Below, the density and mean nearest-neighbour distance are listed for 14 crystals that contain chlorine. These values were obtained from calculations with PET-OMat-S in UPET 0.3.1.

```
crystal             structure  density (g/cm³)  mean nearest-neighbour distance (Å)
GaCuAsCl           I2_12_12_1             4.40                                 2.41
K2LiLaCl6               Fm-3m             2.40                                 2.82
Ca2AsCl                  P3m1             2.60                                 2.84
Ce2Br3Cl3                  Pm             4.45                                 2.98
MgZnAsCl                 P3m1             3.06                                 2.46
K2LuAgCl6               Fm-3m             3.20                                 2.82
Rb2Sr2I3Cl3              Pmmm             3.04                                 3.21
InAgAsCl           I2_12_12_1             4.59                                 2.59
RbTlCl3                 Fm-3m             3.69                                 2.94
TiClF3       cubic perovskite             3.63                                 2.17
Tl3SbCl6                Fm-3m             4.34                                 2.96
CuCl              zinc blende             4.17                                 2.34
Cs2BrCl                  C2/m             3.34                                 3.59
Cs2NaSbCl6              Fm-3m             3.15                                 2.92
```

Of all crystals listed, InAgAsCl has the highest density, at 4.59 g/cm³, and K2LiLaCl6 the lowest, at 2.40 g/cm³. When the crystals are compared by density and by mean nearest-neighbour distance, no clear connection between the two is found. Although their densities are nearly the same, 4.40 g/cm³ for GaCuAsCl and 4.45 g/cm³ for Ce2Br3Cl3, the two differ clearly in mean nearest-neighbour distance: 2.41 Å for GaCuAsCl, 2.98 Å for Ce2Br3Cl3.